## Table of band gaps for a set of crystals of space group P3m1 that contain sulfur

This report covers 7 crystals of space group P3m1 that contain sulfur. Their band gaps were obtained from HSE03 calculations carried out in the unnamed code and are given in the following table. The structures used here were relaxed beforehand with PBE. Unlike the other columns, the mean atomic mass was not calculated but derived from the formula.

```
crystal    band gap (eV)  mean atomic mass (u)
Hg6TeSe4S            0.0                   140
Cd6TeSe4S            0.6                    96
Cd2TeS               0.7                    96
Zn6TeSe4S            1.1                    72
Cd2SeS               1.4                    84
Mg3HgSeS3            2.0                    56
Mg6TeSe4S            2.2                    52
```

In general, the higher the mean atomic mass, the smaller the band gap, with some exceptions. One departure from the trend concerns Cd2SeS and Zn6TeSe4S. With a mean atomic mass of 84 u, Cd2SeS lies above Zn6TeSe4S at 72 u, but its band gap, 1.4 eV, is larger than that of Zn6TeSe4S, 1.1 eV. Along Zn6TeSe4S 1.1 eV, Cd6TeSe4S 0.6 eV, Hg6TeSe4S 0.0 eV, where a single element descends its group, each step brings a decrease in the band gap.